The table lists maximum zone-centre phonon frequency without LO shift, mean nearest-neighbour distance and electronic permittivity for 6 crystals of four elements, calculated with PBEsol in VASP.

| crystal | structure | max. phonon at Γ, no LO shift (cm⁻¹) | mean nearest-neighbour distance (Å) | electronic relative permittivity |
|---|---|---|---|---|
| Ba2LaSbO6 | R-3 | 707 | 2.1943 | 4.4 |
| ScGaB2N4 | P-42m | 871 | 1.7293 | 7.0 |
| BaNa3LuSe4 | P-43m | 223 | 2.8149 | 4.4 |
| Mg4HfSiO8 | F-43m | 840 | 1.8702 | 3.3 |
| MgAl4HgO8 | F-43m | 811 | 1.9502 | 3.7 |
| SrTi2SnO6 | Fm-3m | 823 | 2.1110 | 7.9 |

The largest mean nearest-neighbour distance belongs to BaNa3LuSe4 (2.8149 Å), the smallest to ScGaB2N4 (1.7293 Å). A higher maximum zone-centre phonon frequency without LO shift tends to go with a smaller mean nearest-neighbour distance. Against this tendency, the maximum zone-centre phonon frequency without LO shift of SrTi2SnO6 exceeds that of MgAl4HgO8 (823 cm⁻¹ against 811 cm⁻¹), while its mean nearest-neighbour distance is larger: 2.1110 Å against 1.9502 Å. Some of these crystals exist only on paper, and calculations like these do not show which can be made.